**Crystals that contain magnesium: calculated Young's modulus, Poisson's ratio and transverse speed of sound**

Using MACE-MPA-0 in MACE 0.3.16, we calculated the Young's modulus, Poisson's ratio and transverse speed of sound of 16 crystals that contain magnesium, which the table below summarizes.

```
crystal	structure	Young's modulus (GPa)	Poisson's ratio	transverse speed of sound (km/s)
Mg4ZnO5	Immm	245.8	0.2316	4.915
MgHfO3	Cmce	178.0	0.2532	3.255
BaLi2MgAs2O8	P-3	120.5	0.2543	3.340
MgTiSe3	Cm	44.2	0.2561	1.985
LiMgP	Pnma	83.4	0.2575	3.936
LiMg2Ag	Heusler	59.1	0.2588	2.535
LaMg2Ge2	P-3m1	64.3	0.2593	2.425
LuMg	CsCl type	60.0	0.2868	1.915
MgSnPbS3	P3m1	65.0	0.3061	2.170
MgZn2HgTe4	P-4m2	41.3	0.3192	1.689
Mg2Zn3Se4S	R3m	57.6	0.3207	2.324
MgZnCd2Te3Se	P1	39.4	0.3300	1.728
MgZnSiO4	I2_12_12_1	112.9	0.3327	3.404
Mg3CdTe3S	Pmm2	38.3	0.3350	1.920
Mg4Te2SeS	R3m	42.3	0.3460	2.200
Mg2Ge2AsP3	C2	61.9	0.3493	2.652
```

Mg4ZnO5 has the highest transverse speed of sound in the table, and MgZn2HgTe4 has the lowest transverse speed of sound. The transverse speed of sound mostly increases together with the Young's modulus. LuMg departs from this trend. Its Young's modulus is higher than that of Mg4Te2SeS (60.0 GPa against 42.3 GPa), yet its transverse speed of sound is lower (1.915 km/s against 2.200 km/s). For the 4 crystals that contain oxygen, the mean transverse speed of sound is 3.728 km/s. The remaining crystals average 2.290 km/s.